For 12 sheets that contain cadmium, layer spacing and mean nearest-neighbour distance were calculated with MACE-MPA-0+D3(BJ), using MACE 0.3.16. The table gives the results.

<table>
<tr><th>crystal</th><th>form</th><th>layer spacing (Å)</th><th>mean nearest-neighbour distance (Å)</th></tr>
<tr><td>CdPbI4</td><td>2 layers</td><td>6.7951</td><td>3.0666</td></tr>
<tr><td>CdI2</td><td>turned 180°, I over a deeper I</td><td>6.7717</td><td>3.0070</td></tr>
<tr><td>CdGeI4</td><td>2 layers</td><td>6.8550</td><td>2.9968</td></tr>
<tr><td>CdPbTe2</td><td>2 layers</td><td>8.0218</td><td>2.9003</td></tr>
<tr><td>CdBr2</td><td>5 layers</td><td>6.2059</td><td>2.7995</td></tr>
<tr><td>Cd3HgBr3Cl5</td><td>2 layers</td><td>6.0748</td><td>2.7072</td></tr>
<tr><td>CdCl2</td><td>3 layers</td><td>5.7942</td><td>2.6628</td></tr>
<tr><td>ZnCd3Cl8</td><td>2 layers</td><td>5.8289</td><td>2.5843</td></tr>
<tr><td>MgCdCl4</td><td>2 layers</td><td>5.7549</td><td>2.5445</td></tr>
<tr><td>ZnCdCl4</td><td>2 layers</td><td>5.7819</td><td>2.5186</td></tr>
<tr><td>HfCdCl6</td><td>3 layers</td><td>5.9175</td><td>2.4863</td></tr>
<tr><td>Cd2AsPSe6</td><td>2 layers</td><td>6.7103</td><td>2.3854</td></tr>
</table>

Sorting by layer spacing brings out a trend. A larger layer spacing generally means a larger mean nearest-neighbour distance. Against the trend, Cd2AsPSe6 has a larger layer spacing than CdCl2, 6.7103 Å against 5.7942 Å, and a mean nearest-neighbour distance that is smaller, 2.3854 Å against 2.6628 Å. The layer spacing ranges from 5.7549 Å for MgCdCl4 to 8.0218 Å for CdPbTe2. Nearly equal layer spacing (6.7717 Å for CdI2, 6.7103 Å for Cd2AsPSe6) comes here with clearly different mean nearest-neighbour distance, 3.0070 Å against 2.3854 Å. Averaged over the 6 crystals that contain chlorine, the layer spacing comes to 5.8587 Å. Over the others it comes to 6.8933 Å.